Values of minimum direct gap, volume per atom and density in crystals that contain magnesium

For 9 crystals that contain magnesium, we calculated the minimum direct gap, volume per atom and density with LDA, using Quantum ESPRESSO 7.5. The results are collected in the table below.

| crystal | structure | minimum direct gap (eV) | volume per atom (Å³) | density (g/cm³) |
|---|---|---|---|---|
| MgSiO3 | Pbcn | 4.8 | 10.5 | 3.189 |
| MgSiN2 | R3m | 1.8 | 10.6 | 3.159 |
| MgHfO3 | R3c | 5.3 | 11.0 | 7.573 |
| MgGeN2 | Pna2_1 | 3.0 | 11.5 | 4.515 |
| MgC2 | rutile | 2.6 | 12.2 | 2.200 |
| MgCdS2 | P3m1 | 1.8 | 22.9 | 3.637 |
| MgCdSe2 | P3m1 | 1.2 | 26.1 | 4.681 |
| MgPbS2 | P-4m2 | 1.7 | 27.2 | 4.507 |
| MgCd3Te4 | P-4m2 | 1.0 | 32.8 | 5.524 |

The volume per atom and the minimum direct gap largely run against each other here: a larger volume per atom usually comes with a smaller minimum direct gap. One exception is given by MgGeN2 and MgSiN2: the volume per atom is larger for MgGeN2 (11.5 Å³) than for MgSiN2 (10.6 Å³), while the minimum direct gap is larger for MgGeN2 (3.0 eV) than for MgSiN2 (1.8 eV). Looking at the minimum direct gap, the largest value belongs to MgHfO3 (5.3 eV) and the smallest to MgCd3Te4 (1.0 eV). MgSiO3 (10.5 Å³) and MgSiN2 (10.6 Å³) match closely in volume per atom. Their minimum direct gap, however, is 4.8 eV and 1.8 eV, respectively. Averaged over the 3 crystals that contain cadmium, the minimum direct gap is 1.3 eV. For the remaining crystals it is 3.2 eV.